### Change in volume per atom and distance to the site's neighbours of point defects in crystals that contain silicon

The table lists change in volume per atom and distance to the site's neighbours for 12 point defects in crystals that contain silicon, all calculated with PBEsol in VASP 6.6.1.

```
crystal     crystal structure                                            defect  change in volume (%)  mean distance to neighbours (Å)
Si4Sn                   I-4m2                                          12.5% Co                -4.030                            2.314
Si                       R-3m    6.25% P, −2% biaxial strain in the (111) plane                -0.235                            2.341
NbSi2                  P6_422                        Ta-doped, cell of 27 atoms                -0.037                            2.695
Si5Sn                    P3m1                        Al-doped, cell of 36 atoms                 0.254                            2.571
PdIrSi2                Pmn2_1                                            25% Zn                 0.341                            2.641
Hf3Ti5Si8                  Pm                                          12.5% Al                 1.563                            2.653
HfSiGeSnO8               Imm2                        Bi-doped, cell of 48 atoms                 1.685                            2.189
SiGe6Sn5                 P3m1                                            20% Sb                 2.144                            2.712
In2SiGeO7                  Cm                         H-doped, cell of 33 atoms                 2.274                            1.896
ZrTiPd2Si4                 Pm                                            25% Ge                 2.815                            2.706
ZrCo2Si2               I4/mmm                        Sb-doped, cell of 25 atoms                 3.115                            2.420
HfSiC2                 P6_3mc  25% As, +0.8% biaxial strain in the (0001) plane                12.113                            2.405
```

The change in volume per atom does not follow the distance to the site's neighbours in any obvious way across these crystals. Sb-doped ZrCo2Si2 and HfSiC2 with 25% As have nearly the same distance to the site's neighbours (2.420 Å and 2.405 Å) but clearly different changes in volume per atom (3.115 % and 12.113 %).